**Films that contain oxygen and their calculated surface energy and mean nearest-neighbour distance**

Listed below are the surface energy and mean nearest-neighbour distance of 10 films that contain oxygen, as calculated using SevenNet-l3i5 and the SevenNet 0.13.0 code.

<table>
<tr><th>crystal</th><th>crystal structure</th><th>film</th><th>surface energy (J/m²)</th><th>mean nearest-neighbour distance (Å)</th></tr>
<tr><td>SiGeN2O(010)</td><td>Cc</td><td>8.5 Å</td><td>1.8</td><td>1.69</td></tr>
<tr><td>HfTiO4(010)</td><td>P2_1/m</td><td>3.6 Å</td><td>0.5</td><td>1.87</td></tr>
<tr><td>Ba2SnPbO6(100)</td><td>I4/m</td><td>8.9 Å</td><td>0.8</td><td>2.19</td></tr>
<tr><td>ScGa2InO6(10-10)</td><td>P-3m1</td><td>5.7 Å</td><td>0.8</td><td>1.96</td></tr>
<tr><td>AlInCu2O4(10-10)</td><td>P-3m1</td><td>5.4 Å</td><td>0.5</td><td>1.89</td></tr>
<tr><td>ZrO2(100)</td><td>P4_2/nmc</td><td>7.2 Å</td><td>0.9</td><td>2.05</td></tr>
<tr><td>YScO3(100)</td><td>C2/m</td><td>17.5 Å</td><td>0.9</td><td>2.13</td></tr>
<tr><td>Ba2Sr2P2O(100)</td><td>I4/mmm</td><td>12.1 Å</td><td>0.6</td><td>2.82</td></tr>
<tr><td>HfO2(101)</td><td>P4_2/nmc</td><td>8.8 Å</td><td>1.1</td><td>2.05</td></tr>
<tr><td>Ba2PbO4(001)</td><td>I4/mmm</td><td>13.3 Å</td><td>0.5</td><td>2.35</td></tr>
</table>

The surface energy and the mean nearest-neighbour distance appear to be unrelated in this table.